# Calculated ionisation energy and band gap of films that contain arsenic

Calculated values of ionisation energy and band gap are given below for 9 films that contain arsenic. All calculations used PBE+D3(BJ) and were run in CP2K 2026.2. Relaxed structures from PBEsol served as the starting point for these calculations.

```
crystal	crystal structure	film	ionisation energy (eV)	band gap (eV)
Al3AsP2(100)	Imm2	3.9 Å	6.12	2.2
In2SbAs(11-20)	P3m1	4.4 Å	5.15	1.5
GaIn2As3(100)	I-4m2	8.4 Å	4.82	0.9
Ga2InAs3(110)	Cmc2_1	12.0 Å	4.96	1.0
In5Sb2As3(11-20)	R3m	8.9 Å	4.73	0.8
AlGaInAs3(11-20)	P3m1	8.2 Å	4.95	1.1
Al2In3Sb4As(11-20)	R3m	6.7 Å	4.76	0.2
LaZnAgAs2(11-20)	P3m1	6.4 Å	3.81	0.4
Sr3As4(010)	Fdd2	8.9 Å	3.28	0.7
```

Crystals whose ionisation energy is higher mostly show a larger band gap as well. Al2In3Sb4As(11-20) and Sr3As4(010) are an exception: the ionisation energy of Al2In3Sb4As(11-20) is higher (4.76 eV against 3.28 eV), but its band gap of 0.2 eV is smaller than that of Sr3As4(010) (0.7 eV). Al3AsP2(100) shows the largest band gap in the table, at 2.2 eV, whilst Al2In3Sb4As(11-20) shows the smallest, at 0.2 eV.